## Table of mean nearest-neighbour distance, ionisation energy and minimum direct gap for films that contain zinc

This table holds calculated mean nearest-neighbour distance, ionisation energy and minimum direct gap for 10 films that contain zinc. The method is PW91, the program SIESTA 5.4.2.

| crystal | crystal structure | film | mean nearest-neighbour distance (Å) | ionisation energy (eV) | minimum direct gap (eV) |
|---|---|---|---|---|---|
| ZnS(10-10) | – | 10 Å, S at the surface | 2.302 | 6.073 | 2.49 |
| MgZnSe2(11-20) | – | 8 Å, Se at the surface | 2.483 | 5.988 | 2.32 |
| ZnO(10-10) | wurtzite | 8.5 Å | 1.933 | 5.956 | 1.24 |
| MgZnTe2(100) | Pmn2_1 | 4.5 Å | 2.668 | 5.803 | 3.08 |
| Mg2Zn2TeSe3(11-20) | – | 8 Å, Te at the surface | 2.503 | 5.734 | 2.20 |
| ZnCdTe2(11-20) | R3m | 4.5 Å | 2.686 | 5.498 | 2.28 |
| ZnS2(001) | Pa-3 | 6.0 Å | 2.231 | 5.265 | 2.11 |
| MgZnO2(11-20) | R-3m | 9.0 Å | 2.061 | 4.545 | 1.12 |
| Zn3TeS2(10-10) | – | 10 Å, Te at the surface | 2.382 | 4.236 | 0.89 |
| Mg2ZnO3(001) | Immm | 18.1 Å | 2.098 | 4.104 | 1.53 |

The minimum direct gap mostly rises with the ionisation energy: a higher ionisation energy tends to mean a larger minimum direct gap. Against this tendency, ZnO(10-10) has a higher ionisation energy than ZnCdTe2(11-20) (5.956 eV against 5.498 eV) and yet a smaller minimum direct gap (1.24 eV against 2.28 eV). The largest minimum direct gap in the table belongs to MgZnTe2(100), 3.08 eV, the smallest to Zn3TeS2(10-10), 0.89 eV.